This entry lists 11 crystals that contain tellurium together with their density and band gap, which I obtained from r2SCAN calculations in the unnamed plane-wave code.

| crystal | density (g/cm³) | band gap (eV) |
|---|---|---|
| Mg2TeS (P3m1) | 3.106 | 2.1 |
| CaTiTeO2 (P3m1) | 4.983 | 0.0 |
| MoTe3O12 (Pmm2) | 5.194 | 0.0 |
| Al2CuAgTe4 (I-42m) | 5.273 | 1.0 |
| Ba3Zr2Te7 (I4/mmm) | 5.436 | 0.0 |
| WMo2TeO12 (P4) | 5.482 | 1.0 |
| YTe (WC type) | 6.066 | 0.0 |
| TeSe (P4/mmm) | 6.255 | 0.0 |
| GeSnTe2 (R-3m) | 6.309 | 0.2 |
| SnPb4Te2S3 (I4mm) | 7.292 | 0.2 |
| Ag2Te (P2_1/c) | 8.242 | 0.0 |

Ag2Te has the highest density in the table, 8.242 g/cm³, and Mg2TeS the lowest, 3.106 g/cm³. Knowing the density of a crystal in this table tells me little about its band gap.